**Density and mean nearest-neighbour distance of crystals of space group Cmmm**

Below are 9 crystals of space group Cmmm. We calculated their density and mean nearest-neighbour distance with r2SCAN+rVV10, using VASP 6.6.1.

```
crystal       density (g/cm³)  mean nearest-neighbour distance (Å)
Sc3AlN4                  4.24                                2.174
TiSi                     4.40                                2.637
Sc3GaN4                  4.94                                2.195
Sc3InN4                  5.42                                2.247
SiGe3O8                  5.78                                1.829
GaAuH4                   6.70                                1.596
TlAuH4                   8.71                                1.856
Ni2Pt3Si3Ge2            10.56                                2.413
HfTa2NbC4               12.41                                2.243
```

The density spans from 4.24 g/cm³ for Sc3AlN4 to 12.41 g/cm³ for HfTa2NbC4. We find no clear link between mean nearest-neighbour distance and density in this data. In the series Sc3AlN4 4.24 g/cm³, Sc3GaN4 4.94 g/cm³, Sc3InN4 5.42 g/cm³, one element is replaced by the next one down its group. Each time, the density increases.